Volume per atom and density across crystals of four elements

This section reports the volume per atom and density of 9 crystals of four elements. The values were computed at the r2SCAN level using VASP 6.6.1. The column of mean atomic masses is derived from the formula, not from the calculations.

```
crystal      structure  volume per atom (Å³)  density (g/cm³)  mean atomic mass (u)
W2MoTeO12         Pmmm                  13.5             6.00                  49.0
K2SeBr3Cl3        R-3m                  29.8             3.12                  55.9
Lu2SiGeO7           Cm                  13.1             6.47                  51.1
W3MoSi6Ge2          Pm                  13.8             9.62                  80.1
MgHg3SeS3           Pm                  26.1             6.37                 100.2
Al3Mo3Si2Ge         C2                  14.4             6.37                  55.3
Co2NiPtB4           Pm                   8.5            10.12                  51.9
Zr4NbC3N2         Imm2                  12.3             7.03                  52.2
In2CuPSe2        I-4m2                  25.0             5.34                  80.4
```

Crystals with a higher density tend to have a smaller volume per atom. The tendency does not hold for W3MoSi6Ge2 and Lu2SiGeO7: W3MoSi6Ge2 has the higher density, 9.62 g/cm³ against 6.47 g/cm³, but a larger volume per atom, 13.8 Å³ against 13.1 Å³.

W3MoSi6Ge2 has the larger volume per atom and yet the higher density. This follows from the mean atomic mass, which is 80.1 u for W3MoSi6Ge2 against 51.1 u for Lu2SiGeO7. Density equals mean atomic mass divided by volume per atom. The heavier atoms of W3MoSi6Ge2 more than make up for the extra volume. Lu2SiGeO7 and MgHg3SeS3 have nearly the same density, at 6.47 g/cm³ and 6.37 g/cm³. Their volumes per atom, however, differ clearly: 13.1 Å³ and 26.1 Å³.